None of the numbers below were measured. The maximum atomic spin moment and band gap on the k-point mesh of these 7 crystals of space group Fm-3m were calculated with r2SCAN in VASP 6.6.1. Before these calculations, the structures had been relaxed with PBE+U. A gap below 0.1 eV counts as zero. Mean atomic masses need no calculations of this kind, since the formula fixes them.

| crystal | max. spin moment of an atom (μB) | mean atomic mass (u) | gap on the k-point mesh (eV) |
|---|---|---|---|
| Rb2KCrF6 | 2.87 | 38 | 3.5 |
| Ca2HfMnO6 | 2.78 | 41 | 2.6 |
| Rb3FeF6 | 4.29 | 43 | 2.8 |
| Zr3MnO4F6 | 4.66 | 36 | 3.7 |
| K2TlFeF6 | 4.27 | 45 | 1.9 |
| CrInTl2F6 | 2.90 | 69 | 2.4 |
| NiWPb2O6 | 1.70 | 75 | 2.5 |

There is a clear tendency here for a larger band gap on the k-point mesh to come with a lower mean atomic mass. NiWPb2O6 and K2TlFeF6 go against this trend. NiWPb2O6 has the larger band gap on the k-point mesh (2.5 eV against 1.9 eV), yet its mean atomic mass is higher, at 75 u against 45 u. Zr3MnO4F6 has the largest band gap on the k-point mesh in the table, at 3.7 eV, and K2TlFeF6 the smallest, at 1.9 eV. Whether all of these crystals can be made remains an open question that calculations of this kind do not answer, and some exist only on paper.